Listed here are 10 point defects in crystals that contain tin with their change in volume per atom and substitution energy, calculated with SevenNet-l3i5 in SevenNet.

| crystal | crystal structure | defect | change in volume (%) | substitution energy (eV) |
|---|---|---|---|---|
| CaSnF6 | R-3 | Sb-doped, cell of 32 atoms | 1.5 | 1.55 |
| Zn3Al2SnO8 | Cm | Ga-doped, cell of 28 atoms | 1.2 | 2.82 |
| Sr2HfSnO6 | C2/m | Pb-doped, cell of 40 atoms | 1.1 | 2.81 |
| SiGeSn2 | P3m1 | Bi-doped, cell of 32 atoms | 1.1 | 0.56 |
| HfSnO4 | Cmmm | N-doped, cell of 24 atoms | 0.9 | 4.77 |
| Si4Ge5Sn | I-4 | Ga-doped, cell of 30 atoms | 0.6 | -0.08 |
| SnS | Pnma | Mo-doped, cell of 32 atoms | 0.5 | 1.15 |
| Cu2ZnSnS4 | I-4 | Sb-doped, cell of 32 atoms | 0.5 | 0.87 |
| CdCu2SnTe4 | I-42m | Pd-doped, cell of 32 atoms | 0.1 | -0.23 |
| Sr4SnO6 | R-3c | Ge-doped, cell of 44 atoms | -1.4 | -0.17 |

There is a tendency for the substitution energy to increase with the change in volume per atom. An exception is Sb-doped CaSnF6. Its change in volume per atom is larger than that of N-doped HfSnO4 (1.5 % against 0.9 %), but its substitution energy is lower: 1.55 eV against 4.77 eV. The highest substitution energy in the table is that of N-doped HfSnO4, 4.77 eV. The lowest is that of Pd-doped CdCu2SnTe4, -0.23 eV. For the 4 crystals that contain oxygen, the mean substitution energy is 2.56 eV, against 0.64 eV for the rest.

Each defect is neutral, and its energy is for atoms exchanged with the pure elements.